Listed below are the work function, density of states near the Fermi level and surface energy of 8 films with (0001) faces. All values are calculated, with PBEsol as the method and ABINIT as the program.

| crystal | crystal structure | film | work function (eV) | DOS within 0.2 eV of the Fermi level (states/eV per atom) | surface energy (J/m²) |
|---|---|---|---|---|---|
| Li(0001) | hcp | 20.0 Å | 3.286 | 0.5 | 0.522 |
| Sc(0001) | hcp | 5.1 Å | 3.414 | 3.0 | 1.306 |
| Cd(0001) | hcp | 13.2 Å | 3.975 | 0.2 | 0.324 |
| MgAl2(0001) | CdI2 type | 14.3 Å | 4.160 | 0.4 | 1.055 |
| Pt2Si3(0001) | P6_3/mmc | 12.0 Å | 4.391 | 0.3 | 1.331 |
| Ag(0001) | R-3m | 21.0 Å | 4.569 | 0.3 | 0.998 |
| IrRu2(0001) | CdI2 type | 19.7 Å | 5.293 | 1.1 | 3.208 |
| Rh(0001) | hcp | 15.2 Å | 5.375 | 1.7 | 2.395 |

The largest work function in the table belongs to Rh(0001) (5.375 eV), the smallest to Li(0001) (3.286 eV). Crystals with a larger work function tend to have a higher surface energy as well, although the relation is not strict. Ag(0001) and Sc(0001) form an exception: the larger work function belongs to Ag(0001) (4.569 eV, compared with 3.414 eV), whereas its surface energy (0.998 J/m²) is lower than that of Sc(0001) (1.306 J/m²).